Calculated band gap and ionisation energy of films that contain germanium

For 18 films that contain germanium, the band gap and ionisation energy were calculated with HSE06@PBE. The calculations were performed with GPAW, and the results are collected in the table. All calculations were performed on structures previously relaxed with PBE.

```
crystal          crystal structure              film  band gap (eV)  ionisation energy (eV)
MgGeO3(001)                   C2/m            11.9 Å          4.187                   8.480
GeO2(100)                   rutile             4.5 Å          4.139                   9.973
GeC(10-10)                wurtzite  14.1 Å, H-capped          3.397                   4.849
Ge4SnTe4S(010)                  Cm             4.2 Å          1.335                   5.039
GeSn2Te2Se(010)             P2_1/m             6.5 Å          0.946                   4.845
SiGeO4(010)               P2_12_12             7.0 Å          4.548                   8.543
Na2ZnGeO4(010)                C2/m             7.6 Å          2.979                   5.731
Ge2SnTe2Se(010)                 Cm             6.3 Å          1.225                   5.125
ZrGeO4(100)                   Cmmm            13.2 Å          2.709                   9.002
Mg2Ge(111)            antifluorite             3.7 Å          1.098                   3.783
ZnGeP2(110)                  I-42d             3.9 Å          2.044                   6.205
MgGeP2(110)                  I-42d             4.1 Å          2.055                   6.085
SiGe(100)                     Pmma   9.9 Å, H-capped          1.687                   4.879
Ge2SiN4(010)                P2_1/m             7.6 Å          2.110                   6.734
SiGe3(10-10)                P6_3mc  10.4 Å, H-capped          1.400                   4.780
Ge4Se5S3(100)                   C2             5.1 Å          1.444                   5.790
Ag2GeS3(010)                Cmc2_1            10.6 Å          2.002                   6.442
SiGe4(001)                    C2/m  16.5 Å, H-capped          1.411                   4.902
```

The band gaps and ionisation energies in the table are broadly correlated: crystals with a larger band gap mostly show a higher ionisation energy. An exception to this trend is GeC(10-10): its band gap is larger than that of Ge4Se5S3(100) (3.397 eV vs 1.444 eV), yet its ionisation energy is lower (4.849 eV vs 5.790 eV). The mean ionisation energy amounts to 8.346 eV for the 5 crystals that contain oxygen and to 5.343 eV for all other crystals in the table.